For 10 crystals of space group Imm2 that contain cadmium, the table gives band gap, mean nearest-neighbour distance and density as calculated with PBEsol in VASP.

| crystal | band gap (eV) | mean nearest-neighbour distance (Å) | density (g/cm³) |
|---|---|---|---|
| Mg4CdSe4S | 2.05 | 2.5427 | 3.59 |
| MgCd2SeS2 | 1.48 | 2.4893 | 4.32 |
| BeCd2SeS2 | 1.54 | 2.2630 | 4.80 |
| Mg2Zn2CdO5 | 0.84 | 1.9975 | 4.88 |
| MgCd4Se4S | 0.83 | 2.5837 | 5.05 |
| ZnCd4Se3S2 | 0.69 | 2.4822 | 5.31 |
| Zn2CdSe3 | 0.86 | 2.4721 | 5.48 |
| Cd2HgS3 | 0.45 | 2.5295 | 5.77 |
| CdCu3Sn2O8 | 0.00 | 2.0180 | 6.53 |
| Zn3Cd | 0.00 | 2.7146 | 7.94 |

The density is highest for Zn3Cd (7.94 g/cm³) and lowest for Mg4CdSe4S (3.59 g/cm³). As a rule, a higher density goes with a smaller band gap in this table. Zn2CdSe3 runs against this: its density is higher than that of MgCd4Se4S (5.48 g/cm³ against 5.05 g/cm³), yet its band gap, 0.86 eV, is larger than the 0.83 eV of MgCd4Se4S. For the 6 crystals that contain selenium, the mean density comes to 4.76 g/cm³. The other crystals give a mean of 6.28 g/cm³. As with any calculation of this kind, there is no indication of whether all these crystals can be made. Some exist only on paper.